Calculated transverse speed of sound, formation energy and longitudinal speed of sound of crystals that contain phosphorus

Listed here are 11 crystals that contain phosphorus with their transverse speed of sound, formation energy and longitudinal speed of sound. I obtained every value from PBE+D3(BJ) calculations run in CP2K 2026.2.

| crystal | structure | transverse speed of sound (km/s) | formation energy (eV/atom) | longitudinal speed of sound (km/s) |
|---|---|---|---|---|
| B2PN | P-4m2 | 8.3 | -0.3928 | 12.7 |
| GaP | zinc blende | 3.6 | -0.4513 | 6.1 |
| Al4SbAs2P | Pm | 3.3 | -0.3668 | 5.8 |
| AlInAsP | Pmm2 | 2.9 | -0.3359 | 5.2 |
| Al3Ga3Sb3AsP2 | P31m | 2.9 | -0.2359 | 5.1 |
| Al3Ga3Sb3As2P | P31m | 2.8 | -0.2256 | 4.9 |
| In2PN | P-4m2 | 2.5 | 0.0372 | 4.9 |
| InP | zinc blende | 2.6 | -0.2302 | 4.8 |
| AlInSbP | P3m1 | 2.5 | -0.1908 | 4.7 |
| Sn4As3P | Pm-3m | 2.5 | -0.0754 | 4.4 |
| GaInSbP | Pmm2 | 2.4 | -0.1222 | 4.3 |

As a rule, a higher transverse speed of sound goes with a lower formation energy here, with some exceptions. In2PN and GaInSbP go against this: In2PN has the higher transverse speed of sound of the two (2.5 km/s against 2.4 km/s), yet its formation energy is higher (0.0372 eV/atom against -0.1222 eV/atom). Of all entries, In2PN shows the highest formation energy (0.0372 eV/atom) and GaP the lowest (-0.4513 eV/atom).